## Calculated density of states near the Fermi level, degree of spin polarisation near the Fermi level and maximum atomic spin moment of crystals that contain ruthenium

For 7 crystals that contain ruthenium I computed the density of states near the Fermi level, degree of spin polarisation near the Fermi level and maximum atomic spin moment with AM05. The calculations were carried out in VASP 6.6.1, and the table summarizes the results. For the geometries, I used structures relaxed beforehand with a different method, PBEsol. The mean atomic mass follows from the formula and does not depend on the calculations.

| crystal | DOS within 0.2 eV of the Fermi level (states/eV per atom) | degree of spin polarisation (%) | max. spin moment of an atom (μB) | mean atomic mass (u) |
|---|---|---|---|---|
| CoRu (Pm) | 1.36 | 9.59 | 1.4 | 80 |
| CoNiRu2 (P3m1) | 1.21 | 19.47 | 1.4 | 80 |
| Ba2SrRuS6 (R-3) | 1.01 | 13.74 | 1.1 | 66 |
| Ba2SrRuSe6 (R-3) | 0.87 | 13.80 | 1.1 | 94 |
| Ba2SrRuO6 (R-3) | 0.57 | 85.59 | 1.2 | 56 |
| Sr2TiRuO6 (I4/m) | 0.35 | 26.89 | 1.3 | 42 |
| HfRuPb2O6 (I4mm) | 0.33 | 70.79 | 1.4 | 79 |

I find the highest density of states near the Fermi level for CoRu (1.36 states/eV per atom) and the lowest density of states near the Fermi level for HfRuPb2O6 (0.33 states/eV per atom). Crystals with a higher degree of spin polarisation near the Fermi level tend to have a lower density of states near the Fermi level, although the trend is not strict. I find a departure from this tendency in CoNiRu2 and Ba2SrRuS6. The degree of spin polarisation near the Fermi level is 19.47 % for CoNiRu2 and 13.74 % for Ba2SrRuS6, so it is higher for CoNiRu2, yet the density of states near the Fermi level of CoNiRu2, 1.21 states/eV per atom, is higher than the 1.01 states/eV per atom of Ba2SrRuS6. The series Ba2SrRuO6 0.57 states/eV per atom, Ba2SrRuS6 1.01 states/eV per atom, Ba2SrRuSe6 0.87 states/eV per atom differs only in one element, taken down a group, but the density of states near the Fermi level shows no steady trend along it. Of the crystals in the table, 3 contain oxygen. Their density of states near the Fermi level averages 0.42 states/eV per atom, against 1.11 states/eV per atom for all others.